Table of outward shift of the neighbours and defect formation energy for point defects in crystals that contain oxygen

The table below lists the outward shift of the neighbours and defect formation energy of 9 point defects in crystals that contain oxygen, as I calculated them with MACE-MPA-0 in MACE 0.3.16.

```
crystal,crystal structure,defect,mean outward shift of neighbours (Å),defect formation energy (eV)
ScAlIn2O6,R3,"Sc-on-In antisite (site 1 of 2), cell of 40 atoms",-0.048,-4.9
Si2CSO,Cc,"C vacancy, cell of 29 atoms",-0.197,0.8
MgCdSn2O6,R3,"Mg-on-Sn antisite (site 1 of 2), cell of 40 atoms",0.026,0.9
Ta2Zn3O8,C2/c,"Ta-on-Zn antisite (site 1 of 2), cell of 26 atoms",-0.090,1.2
Si3GeO8,Immm,"Ge-on-Si antisite (site 2 of 2), cell of 36 atoms",0.071,3.1
MgZnH4O4,–,"O vacancy (2-fold site), sheet, cell of 19 atoms",-1.079,4.1
MgZnO2,Ima2,"O vacancy (next to 1 Mg and 3 Zn), cell of 31 atoms",-0.167,4.8
AlGaCu2O4,C2/m,"O vacancy (next to 3 Al and 1 Cu), +2.4% biaxial strain in the (10-10) plane, cell of 31 atoms",-0.031,6.0
Ta2O5,Cmmm,"Ta vacancy, cell of 27 atoms",-0.117,13.1
```

Sorting the crystals by defect formation energy does not bring their outward shift of the neighbours into any recognisable order. The defect formation energy of the Ta vacancy in Ta2O5, 13.1 eV, is the highest in the table, and that of the Sc-on-In antisite in ScAlIn2O6, -4.9 eV, is the lowest. I consider only neutral defects, with energies given for atoms exchanged with the pure elements.